### Density of states near the Fermi level and maximum shift of a host atom across point defects in crystals that contain tin

This table covers 7 point defects in crystals that contain tin. Their density of states near the Fermi level and maximum shift of a host atom were calculated in the unnamed code at the PBEsol level.

```
crystal	crystal structure	defect	DOS within 0.4 eV of the Fermi level (states/eV per atom)	max. shift of a host atom (Å)
CoSn2	I4/mcm	Sn interstitial, cell of 25 atoms	0.513	1.08
AuPtSn8	C222	Au-on-Sn antisite (site 2 of 2), cell of 30 atoms	0.411	0.25
CuAuSn2	P-6m2	Sn vacancy (next to 6 Au), cell of 31 atoms	0.352	0.11
GeSnAsP	Cm	Sn-on-P antisite, cell of 36 atoms	0.304	0.45
Cu3Sn	P6_3/mmc	Cu-on-Sn antisite, cell of 24 atoms	0.293	0.19
AgSnBi	R-3m	Ag-on-Sn antisite, cell of 24 atoms	0.273	0.21
Pd5GeSn	P4/mmm	Pd vacancy (11-fold site), cell of 27 atoms	0.243	0.07
```

The highest density of states near the Fermi level in the table belongs to the Sn interstitial in CoSn2 (0.513 states/eV per atom), the lowest to the Pd vacancy in Pd5GeSn (0.243 states/eV per atom). As the maximum shift of a host atom rises, the density of states near the Fermi level mostly rises too, though not in every case. Compare the Ag-on-Sn antisite in AgSnBi and the Sn vacancy in CuAuSn2: the Ag-on-Sn antisite in AgSnBi has the larger maximum shift of a host atom, 0.21 Å against 0.11 Å, yet its density of states near the Fermi level of 0.273 states/eV per atom is lower than the 0.352 states/eV per atom found for the Sn vacancy in CuAuSn2.